**The volume per atom and density of crystals of two elements from calculation**

Here we turn to 10 crystals of two elements. Their volume per atom and density, as listed in the table, come from calculations with PBE performed in the unnamed code. Strictly speaking, the mean atomic mass is not an outcome of the calculations but a consequence of the composition given by the formula.

| crystal | structure | volume per atom (Å³) | mean atomic mass (u) | density (g/cm³) |
|---|---|---|---|---|
| AuIr | Pmma | 16.41 | 194.59 | 19.7 |
| TaSb | zinc blende | 31.05 | 151.35 | 8.1 |
| Si2Sn3 | P6_3/mmc | 24.50 | 82.46 | 5.6 |
| Sb2As | antifluorite | 28.35 | 106.15 | 6.2 |
| NiGe3 | P4/mmm | 17.17 | 69.15 | 6.7 |
| ZnTl2 | rutile | 30.20 | 158.05 | 8.7 |
| Ag2Pb | P4/nmm | 22.78 | 140.98 | 10.3 |
| Co2Br | P4/nmm | 19.02 | 65.92 | 5.8 |
| Ti2In | P6/mmm | 20.12 | 70.18 | 5.8 |
| MgGe | rock salt | 21.96 | 48.47 | 3.7 |

Crystals with a higher density tend to have a higher mean atomic mass as well. The tendency is not without exceptions. Thus NiGe3 has a higher density than Si2Sn3 (6.7 g/cm³ against 5.6 g/cm³), yet its mean atomic mass is lower: 69.15 u compared with 82.46 u. Of the two, Si2Sn3 has both the heavier atoms and the lower density. The volume per atom resolves this: 24.50 Å³ for Si2Sn3, 17.17 Å³ for NiGe3. With density defined as mass over volume per atom, the larger room per atom in Si2Sn3 accounts for the difference. The density ranges from 3.7 g/cm³ for MgGe to 19.7 g/cm³ for AuIr.